# Computed maximum zone-centre phonon frequency without LO shift, minimum optical phonon frequency and mean nearest-neighbour distance across elemental crystals

This table covers 12 elemental crystals. It shows maximum zone-centre phonon frequency without LO shift, minimum optical phonon frequency and mean nearest-neighbour distance. Each value is a PET-OMat-S result from UPET.

```
crystal        max. phonon at Γ, no LO shift (cm⁻¹)  min. optical phonon at Γ (cm⁻¹)  mean nearest-neighbour distance (Å)
Si (C2/m)                                    522.47                           105.38                                2.351
Ni (P6_3/mmc)                                298.12                            99.68                                2.478
Co (P6_3/mmc)                                258.42                           102.73                                2.477
Ru (hcp)                                     247.31                           190.32                                2.659
Cu (P6_3/mmc)                                246.32                            75.86                                2.552
Rh (hcp)                                     242.02                           133.48                                2.701
Se (P3_121)                                  226.64                            83.53                                2.403
W (hcp)                                      198.16                            10.92                                2.774
Te (P3_121)                                  133.86                            79.27                                2.886
Lu (hcp)                                     113.99                            65.59                                3.425
Sn (I4_1/amd)                                113.70                            58.97                                3.094
Sm (hcp)                                      60.08                            40.18                                3.634
```

Ru has the highest minimum optical phonon frequency in the table, at 190.32 cm⁻¹. W has the lowest minimum optical phonon frequency, at 10.92 cm⁻¹. Crystals with a higher maximum zone-centre phonon frequency without LO shift mostly have a higher minimum optical phonon frequency as well. The trend is not strict. Take Ni and Rh. Ni has the higher maximum zone-centre phonon frequency without LO shift, 298.12 cm⁻¹ against 242.02 cm⁻¹. But its minimum optical phonon frequency is lower, 99.68 cm⁻¹ against 133.48 cm⁻¹. This is not the only exception. Si has a higher maximum zone-centre phonon frequency without LO shift than Ru, at 522.47 cm⁻¹ against 247.31 cm⁻¹. But the minimum optical phonon frequency of Si is lower than that of Ru: 105.38 cm⁻¹ compared with 190.32 cm⁻¹.